# Calculated lattice parameter a, density and minimum optical phonon frequency for crystals with the Heusler structure

The table below lists the lattice parameter a, density and minimum optical phonon frequency of 10 crystals with the Heusler structure, all calculated with PBEsol in VASP.

```
crystal   a (Å)  density (g/cm³)  min. optical phonon at Γ (cm⁻¹)
Ca2HgSb  7.5533            6.204                            71.48
SrCdHg2  7.3751            9.955                            60.60
CuHg2Bi  7.0614           12.709                           -47.61
MgSc2Al  6.8732            2.889                           211.99
ScInAu2  6.6861           12.304                            72.80
LiGa2Ag  6.3126            6.713                           123.44
Ti2PtMo  6.2101           10.727                           185.76
NbAlRu2  6.1233            9.316                           203.42
TiAlRu2  6.0255            8.410                           191.41
CrBe2Co  5.2916            5.781                           231.59
```

Next, compare minimum optical phonon frequency and lattice parameter a. In this table, a higher minimum optical phonon frequency usually goes along with a smaller lattice parameter a. Exceptions do occur, such as MgSc2Al compared with Ti2PtMo. With 211.99 cm⁻¹ against 185.76 cm⁻¹, MgSc2Al has the higher minimum optical phonon frequency, but its lattice parameter a (6.8732 Å) is larger than that of Ti2PtMo (6.2101 Å). Splitting the table into two groups helps. Those that contain mercury, 3 crystals in all, average 28.16 cm⁻¹ in minimum optical phonon frequency, compared with 174.34 cm⁻¹ for the rest.

In this table, a negative phonon frequency stands for an imaginary frequency. An imaginary frequency tells us that the structure is not stable in this form.